The outward shift of the neighbours, maximum shift of a host atom and gap between filled and empty levels shown below were computed for 6 point defects in crystals that contain molybdenum using r2SCAN+D3(BJ) in VASP.

```
crystal    crystal structure                                       defect  mean outward shift of neighbours (Å)  max. shift of a host atom (Å)  gap between filled and empty levels (eV)
W2Mo2TeS7               P3m1    W vacancy (site 1 of 2), cell of 35 atoms                                   0.0                          0.323                                      0.53
WMoS4                  P-6m2                 Mo vacancy, cell of 23 atoms                                   0.0                          0.043                                      0.00
Mo2SeS3                P-3m1    S vacancy (site 1 of 3), cell of 35 atoms                                   0.0                          0.091                                      0.02
Mo2TeSe2S               P3m1                  S vacancy, cell of 23 atoms                                   0.0                          0.062                                      0.00
Mo2Se3S                 P3m1  Mo vacancy (next to 6 Se), cell of 23 atoms                                  -0.1                          0.062                                      0.00
Mo2TeSe3                P3m1                 Te vacancy, cell of 23 atoms                                  -0.1                          0.097                                      0.34
```

The mean gap between filled and empty levels is 0.29 eV among the 3 crystals that contain tellurium and 0.01 eV among the remaining ones. Crystals with a larger maximum shift of a host atom tend to have a larger gap between filled and empty levels as well.